This exercise uses calculated data for 13 cadmium-doped crystals. The table gives distance to the site's neighbours and change in volume per atom, obtained with MACE-MPA-0 in MACE 0.3.16.

\begin{tabular}{lrrrr}
\hline
crystal & crystal structure & defect & mean distance to neighbours (Å) & change in volume (\%) \\
\hline
Ga2SbAs & R3m & Cd-doped, cell of 28 atoms & 2.7321 & 1.453 \\
Al3Ga4As7 & R3m & Cd-doped, cell of 42 atoms & 2.6443 & 1.542 \\
Ga3In4As7 & R3m & Cd-doped, cell of 42 atoms & 2.6933 & 0.976 \\
GaInSbP & R3m & Cd-doped, cell of 28 atoms & 2.7525 & 0.262 \\
Ga2InAu2 & P6\_3/mmc & Cd-doped, cell of 30 atoms & 2.9264 & -0.097 \\
SiO2 & P3\_221 & Cd-doped, cell of 54 atoms & 2.0980 & 3.917 \\
MgCuSn & half-Heusler & Cd-doped, cell of 24 atoms & 2.7345 & 0.499 \\
LiRhO2 & Fd-3m & Cd-doped, cell of 32 atoms & 2.2981 & 4.129 \\
MgTiBi2S6 & R3 & Cd-doped, cell of 30 atoms & 2.7561 & -1.971 \\
Al5CoW2 & P4/mmm & Cd-doped, cell of 32 atoms & 2.8408 & 2.076 \\
MgMnMo2N4 & P-3m1 & Cd-doped, cell of 32 atoms & 2.3038 & 1.585 \\
ScAlN2 & P-3m1 & Cd-doped, cell of 48 atoms & 2.2856 & 2.905 \\
InAs & rock salt & Cd-doped, cell of 32 atoms & 2.8604 & -0.110 \\
\hline
\end{tabular}

For Cd-doped Ga2InAu2 the distance to the site's neighbours is 2.9264 Å, the largest value in the table. For Cd-doped SiO2 it is 2.0980 Å, the smallest value. Compare any two crystals in the table. In most cases, the one with the larger change in volume per atom has the smaller distance to the site's neighbours. An exception to the trend: Cd-doped Al5CoW2 has a larger change in volume per atom than Cd-doped Ga3In4As7 (2.076 % against 0.976 %), but a larger distance to the site's neighbours (2.8408 Å against 2.6933 Å).